Below are the mean nearest-neighbour distance and minimum direct gap of 14 films that contain boron, as calculated using PBEsol in GPAW 26.7.0.

```
crystal         crystal structure    film  mean nearest-neighbour distance (Å)  minimum direct gap (eV)
AlBN2(11-20)                  R3m   5.7 Å                                 1.55                    2.836
BP(110)               zinc blende  20.8 Å                                 1.94                    1.350
B6As(10-11)                  R-3m   9.7 Å                                 1.77                    0.273
ScBN2(11-20)                 P3m1   6.1 Å                                 1.61                    1.223
NaBS2(010)                 P2_1/c   8.2 Å                                 1.99                    2.131
LiBC(11-20)              P6_3/mmc   5.5 Å                                 1.71                    0.911
Al2B3P5(010)                   Cm   6.8 Å                                 2.02                    0.780
B3AsP2(11-20)                P3m1   6.5 Å                                 1.93                    0.620
GaBSb2(11-20)                P3m1   4.0 Å                                 2.29                    0.957
Al2BAsP2(100)               I-4m2   3.6 Å                                 2.11                    1.488
GaBSbAs(11-20)                R3m   3.8 Å                                 2.16                    1.280
In2BAsP2(100)               I-4m2   3.8 Å                                 2.22                    0.257
Ga2BSb2As(100)               Imm2   4.0 Å                                 2.23                    0.964
InBAsP(11-20)                P3m1   3.7 Å                                 2.06                    1.063
```

The largest minimum direct gap belongs to AlBN2(11-20) (2.836 eV) and the smallest to In2BAsP2(100) (0.257 eV). Comparing minimum direct gap with mean nearest-neighbour distance across the table shows no obvious pattern. For the 3 entries that contain aluminium, the mean minimum direct gap is 1.701 eV. The remaining entries have a mean of 1.003 eV.